Crystals that contain tungsten: basal-plane product of resistivity and mean free path and Poisson's ratio

Table of basal-plane product of resistivity and mean free path and Poisson's ratio for 18 crystals that contain tungsten. The calculations were done in the unnamed code with PBEsol.

```json
[
  {"crystal": "WSiGe", "structure": "P4/nmm", "basal-plane product of resistivity and mean free path (×10⁻¹⁶ Ω m²)": 49.55, "Poisson's ratio": 0.179},
  {"crystal": "NbWSi3Ge", "structure": "P4mm", "basal-plane product of resistivity and mean free path (×10⁻¹⁶ Ω m²)": 17.22, "Poisson's ratio": 0.182},
  {"crystal": "AlIr2W", "structure": "P4/mmm", "basal-plane product of resistivity and mean free path (×10⁻¹⁶ Ω m²)": 13.40, "Poisson's ratio": 0.254},
  {"crystal": "AlCo2W", "structure": "P4/mmm", "basal-plane product of resistivity and mean free path (×10⁻¹⁶ Ω m²)": 11.94, "Poisson's ratio": 0.255},
  {"crystal": "AlRh2W", "structure": "P4/mmm", "basal-plane product of resistivity and mean free path (×10⁻¹⁶ Ω m²)": 13.43, "Poisson's ratio": 0.261},
  {"crystal": "Rh2WMo", "structure": "P4/mmm", "basal-plane product of resistivity and mean free path (×10⁻¹⁶ Ω m²)": 6.98, "Poisson's ratio": 0.270},
  {"crystal": "TiWGe", "structure": "I4mm", "basal-plane product of resistivity and mean free path (×10⁻¹⁶ Ω m²)": 20.47, "Poisson's ratio": 0.277},
  {"crystal": "TiWC", "structure": "I-4m2", "basal-plane product of resistivity and mean free path (×10⁻¹⁶ Ω m²)": 14.49, "Poisson's ratio": 0.297},
  {"crystal": "TiTaAlW", "structure": "P4mm", "basal-plane product of resistivity and mean free path (×10⁻¹⁶ Ω m²)": 16.88, "Poisson's ratio": 0.302},
  {"crystal": "VWCS", "structure": "R3m", "basal-plane product of resistivity and mean free path (×10⁻¹⁶ Ω m²)": 7.61, "Poisson's ratio": 0.318},
  {"crystal": "AlWC2", "structure": "P-6m2", "basal-plane product of resistivity and mean free path (×10⁻¹⁶ Ω m²)": 14.46, "Poisson's ratio": 0.320},
  {"crystal": "Al3W2", "structure": "I4/mmm", "basal-plane product of resistivity and mean free path (×10⁻¹⁶ Ω m²)": 11.32, "Poisson's ratio": 0.323},
  {"crystal": "TaWGe", "structure": "P3m1", "basal-plane product of resistivity and mean free path (×10⁻¹⁶ Ω m²)": 13.82, "Poisson's ratio": 0.339},
  {"crystal": "Ta2IrW", "structure": "P4/mmm", "basal-plane product of resistivity and mean free path (×10⁻¹⁶ Ω m²)": 9.85, "Poisson's ratio": 0.351},
  {"crystal": "Ti3Cu2W", "structure": "P4/mmm", "basal-plane product of resistivity and mean free path (×10⁻¹⁶ Ω m²)": 7.52, "Poisson's ratio": 0.353},
  {"crystal": "Ta2PtW", "structure": "P4/mmm", "basal-plane product of resistivity and mean free path (×10⁻¹⁶ Ω m²)": 9.83, "Poisson's ratio": 0.353},
  {"crystal": "Ta3W", "structure": "P4/mmm", "basal-plane product of resistivity and mean free path (×10⁻¹⁶ Ω m²)": 4.85, "Poisson's ratio": 0.358},
  {"crystal": "Nb3W", "structure": "P4/mmm", "basal-plane product of resistivity and mean free path (×10⁻¹⁶ Ω m²)": 5.03, "Poisson's ratio": 0.412}
]
```

On the whole, crystals with a higher Poisson's ratio have a smaller basal-plane product of resistivity and mean free path, though not every pair follows this. TaWGe and Rh2WMo don't fit this. The Poisson's ratio of TaWGe is higher (0.339 vs. 0.270), but its basal-plane product of resistivity and mean free path of 13.82 ×10⁻¹⁶ Ω m² is larger than the 6.98 ×10⁻¹⁶ Ω m² of Rh2WMo.